# Results for crystals that contain silicon: volume per atom and density

In this round I calculated volume per atom and density for 13 crystals that contain silicon using MACE 0.3.16 with MACE-MPA-0, and I list the values here. The mean atomic mass column is taken from the formulas and not from any of the runs.

```
crystal,structure,volume per atom (Å³),mean atomic mass (u),density (g/cm³)
Co2SiO4,spinel,10.001,30,4.98
Co3PdSi4,R3,11.531,49,7.12
Ni5Ru3Si2Ge2,P3m1,12.217,67,9.04
V12Ga3Si,Fm-3,13.359,53,6.59
Co2Pd2Si3Ge,Pm,13.543,61,7.47
TaW3Si8,C2/m,13.729,80,9.65
Ni3PdSiGe3,Pm,13.982,66,7.85
Ta3Si2Ge4,C2,15.539,99,10.56
ZrRuSi,P-62m,16.157,73,7.55
Hf3MoSi4,Pm,16.332,93,9.45
HfNbSi2,Pmmm,16.633,82,8.18
CeRuSi,P4/nmm,20.048,90,7.43
Si2Sn,P6/mmm,20.726,58,4.67
```

- On the whole, a higher mean atomic mass is mostly found in the crystals whose density is higher.
- The trend fails for Ni5Ru3Si2Ge2 and CeRuSi. Ni5Ru3Si2Ge2 leads in density, 9.04 g/cm³ to 7.43 g/cm³, and yet its mean atomic mass of 67 u is lower than the 90 u of CeRuSi.
- I find CeRuSi to be the less dense crystal despite its heavier atoms. Each atom takes up more room (20.048 Å³ for CeRuSi, 12.217 Å³ for Ni5Ru3Si2Ge2), and because density is the mean atomic mass divided by the volume per atom, the extra room outweighs the extra mass.
- Averaged over the 3 crystals that contain cobalt, the density is 6.52 g/cm³. For the rest it is 8.10 g/cm³.